## Crystals of the NiAs type: lattice parameter c and volume per atom

Below are 16 crystals of the NiAs type. We calculated their lattice parameter c and volume per atom with HSE06, using the unnamed code.

```
crystal  c (Å)  volume per atom (Å³)
CdTe      7.04                 28.37
MgTe      6.84                 26.09
AuPb      5.63                 25.42
TiSn      6.64                 22.00
NbTe      7.37                 21.04
IrPb      5.70                 20.67
RhPb      5.83                 20.31
PtSn      5.47                 20.14
RhSn      5.75                 18.81
SrO       6.20                 16.86
MoAs      6.69                 15.78
TiSi      8.30                 14.67
TiS       6.45                 14.41
MoP       6.40                 14.11
VS        6.04                 12.87
MoC       5.67                 10.22
```

In this table, volume per atom and lattice parameter c show no clear relation. For NbTe and IrPb, the volume per atom is close: 21.04 Å³ versus 20.67 Å³. The lattice parameter c is not close: 7.37 Å versus 5.70 Å. The mean lattice parameter c is 7.13 Å for the 3 crystals that contain titanium. It is 6.20 Å for the remaining crystals.